Calculated values of effective electron mass, formation energy and mean nearest-neighbour distance for crystals that contain germanium

The effective electron mass, formation energy and mean nearest-neighbour distance of 13 crystals that contain germanium were computed at the r2SCAN+rVV10 level with the unnamed plane-wave code. The table below gives the results. No calculation was needed for the mean atomic mass, which followed from the formula.

```
crystal,structure,electron mass (mₑ),formation energy (eV/atom),mean nearest-neighbour distance (Å),mean atomic mass (u)
HfGe2SnO6,P4/mmm,0.30,-1.7118,2.17,53.85
GeBiSb3Se7,P3m1,0.15,-0.2873,2.82,99.97
Ge4TeSe2S,Pm,0.29,-0.1706,2.52,76.02
HfTa2GeO8,Pmm2,0.83,-2.7420,2.01,61.75
CdGePb2O4,I4mm,1.66,-1.0836,2.19,82.93
Ge4TeSe2S,Cm,0.25,-0.1732,2.53,76.02
MgZn2Ge3O6,P3m1,0.41,-1.3458,1.97,39.08
Ge3N2O3,Cmcm,0.24,-0.9679,1.88,36.74
Sc2GeS4,R3m,0.75,-1.6497,2.50,41.54
HfGeO4,P-3m1,0.47,-2.4862,1.80,52.52
Hf2SiGeO8,I-4,1.48,-3.1740,1.78,48.81
Ge2SeS,P2_1/m,0.28,-0.2696,2.46,64.07
Y2Ge2Te5,P-3m1,0.73,-0.8829,2.98,106.79
```

A higher mean atomic mass tended to go with a larger mean nearest-neighbour distance. HfTa2GeO8 and Sc2GeS4 went against this tendency. HfTa2GeO8 had the higher mean atomic mass (61.75 u against 41.54 u), yet its mean nearest-neighbour distance (2.01 Å) was smaller than that of Sc2GeS4 (2.50 Å). The mean nearest-neighbour distance was largest for Y2Ge2Te5, with 2.98 Å, and smallest for Hf2SiGeO8, with 1.78 Å.